The table below lists the maximum shift of a host atom, defect formation energy and outward shift of the neighbours of 7 molybdenum vacancies. All values were calculated with MACE-MPA-0 in MACE 0.3.16.

<table>
<tr><th>crystal</th><th>crystal structure</th><th>defect</th><th>max. shift of a host atom (Å)</th><th>defect formation energy (eV)</th><th>mean outward shift of neighbours (Å)</th></tr>
<tr><td>W2MoN3</td><td>P-6m2</td><td>Mo vacancy, +2% biaxial strain in the (0001) plane, cell of 23 atoms</td><td>0.14</td><td>0.30</td><td>0.04</td></tr>
<tr><td>TaWMoN3</td><td>Pmn2_1</td><td>Mo vacancy, cell of 23 atoms</td><td>0.13</td><td>0.36</td><td>0.02</td></tr>
<tr><td>NbMoGe4</td><td>Pmc2_1</td><td>Mo vacancy, cell of 23 atoms</td><td>0.15</td><td>1.56</td><td>-0.03</td></tr>
<tr><td>TaWMo3P5</td><td>P3m1</td><td>Mo vacancy (site 1 of 3), cell of 29 atoms</td><td>0.07</td><td>1.81</td><td>-0.07</td></tr>
<tr><td>MoSi2</td><td>I4/mmm</td><td>Mo vacancy, cell of 26 atoms</td><td>0.03</td><td>3.13</td><td>0.00</td></tr>
<tr><td>Mo4Se7S</td><td>–</td><td>Mo vacancy (next to 6 Se), sheet, cell of 35 atoms</td><td>0.16</td><td>3.79</td><td>-0.15</td></tr>
<tr><td>W2MoS6</td><td>–</td><td>Mo vacancy, sheet, cell of 35 atoms</td><td>0.07</td><td>4.34</td><td>-0.07</td></tr>
</table>

Ordering the crystals by maximum shift of a host atom did not bring their defect formation energy into any evident pattern. The defect energies were calculated for neutral defects, with atoms exchanged against the pure elements.